# Mean nearest-neighbour distance and density computed for crystals that contain oxygen

We used MACE 0.3.16 with MACE-MPA-0 to calculate the mean nearest-neighbour distance and density of 15 crystals that contain oxygen, and the table summarizes what came out.

| crystal | mean nearest-neighbour distance (Å) | density (g/cm³) |
|---|---|---|
| B2AsPO8 (I-4) | 1.5025 | 3.017 |
| GeSnO4 (I4_1/a) | 1.8509 | 6.591 |
| Na2SeO4 (Cmcm) | 1.8691 | 3.045 |
| Ag3PO4 (P-43n) | 1.8881 | 6.050 |
| ZrHfTiVO8 (Pm) | 1.8912 | 3.578 |
| CrReO4 (Immm) | 1.9468 | 7.734 |
| MoSnO4 (Cmmm) | 2.0529 | 6.240 |
| ZrTi2O6 (P-3m1) | 2.0660 | 5.165 |
| InCuO2 (P3m1) | 2.0778 | 6.022 |
| Sr2TaAlO6 (C2/m) | 2.1053 | 6.551 |
| Ca2HfSnO6 (Amm2) | 2.1086 | 5.648 |
| NaNdTa2O6 (Fm-3m) | 2.1738 | 8.019 |
| SrCaHf2O6 (I-42m) | 2.1763 | 7.121 |
| Ba4MgZr5O15 (Cmmm) | 2.2402 | 5.573 |
| Na7InO4 (Cmmm) | 2.3360 | 2.585 |

- The largest mean nearest-neighbour distance in the table belongs to Na7InO4, at 2.3360 Å, while B2AsPO8 has the smallest, at 1.5025 Å.
- The density does not follow the mean nearest-neighbour distance in any evident way here.
- Although the mean nearest-neighbour distance is almost identical for GeSnO4 (1.8509 Å) and Na2SeO4 (1.8691 Å), the density is 6.591 g/cm³ for the former and 3.045 g/cm³ for the latter.

These calculations do not establish that all the crystals can be made, and some of them exist only on paper.